The values below are change in volume per atom and distance to the site's neighbours of 18 point defects in crystals that contain silicon, computed with PET-MAD-S 1.6 as implemented in UPET.

| crystal | crystal structure | defect | change in volume (%) | mean distance to neighbours (Å) |
|---|---|---|---|---|
| Si2Ge3Sn | P3m1 | 25% B | -6.1 | 2.2647 |
| Si2GeSn | Pmm2 | 25% B, +1.5% biaxial strain in the (001) plane | -5.0 | 2.1688 |
| Si9Ge | Cm | 3.7% B | -2.9 | 2.0719 |
| Si5Sn2Pb | Cm | P-doped, cell of 32 atoms | -2.8 | 2.4296 |
| Si3Ge | C2/m | 12.5% P | -0.9 | 2.3615 |
| Si | diamond | P-doped, cell of 32 atoms | -0.7 | 2.3403 |
| SiC | R3m | P-doped, cell of 40 atoms | -0.5 | 1.8280 |
| ZrCuSi2 | P4/nmm | 12.5% Hf | -0.4 | 2.8577 |
| Si7Ge | Pmm2 | As-doped, cell of 32 atoms | -0.2 | 2.4296 |
| Ir2Si3 | P-3m1 | Al-doped, cell of 30 atoms | -0.1 | 2.5424 |
| SiSn | P-6m2 | 5.56% Pb | 0.6 | 2.7358 |
| Pt2MoSi3 | Pmc2_1 | Au-doped, cell of 24 atoms | 0.6 | 2.5388 |
| SiGe7 | R3m | Al-doped, cell of 32 atoms | 0.7 | 2.4417 |
| Ti2SiGe | Cmmm | 12.5% Nb | 0.8 | 2.8485 |
| Si9Ge5 | C2 | 5.56% Mg | 1.9 | 2.5461 |
| CaSiGe | R3m | 25% Sb | 3.1 | 2.6527 |
| SiGe6 | C2/m | Bi-doped, cell of 28 atoms | 3.1 | 2.6902 |
| SrSi2 | P4_332 | Bi-doped, cell of 24 atoms | 4.7 | 2.7661 |

The largest change in volume per atom in the table belongs to Bi-doped SrSi2 (4.7 %), the smallest to Si2Ge3Sn with 25% B (-6.1 %). In this table, distance to the site's neighbours and change in volume per atom tend to rise together.

The tendency does not hold for ZrCuSi2 with 12.5% Hf and Si9Ge5 with 5.56% Mg. With 2.8577 Å against 2.5461 Å, ZrCuSi2 with 12.5% Hf leads in distance to the site's neighbours, while its change in volume per atom of -0.4 % is smaller than the 1.9 % of Si9Ge5 with 5.56% Mg. For the 4 crystals that contain tin, the mean change in volume per atom comes to -3.3 %. The remaining crystals average 0.7 %.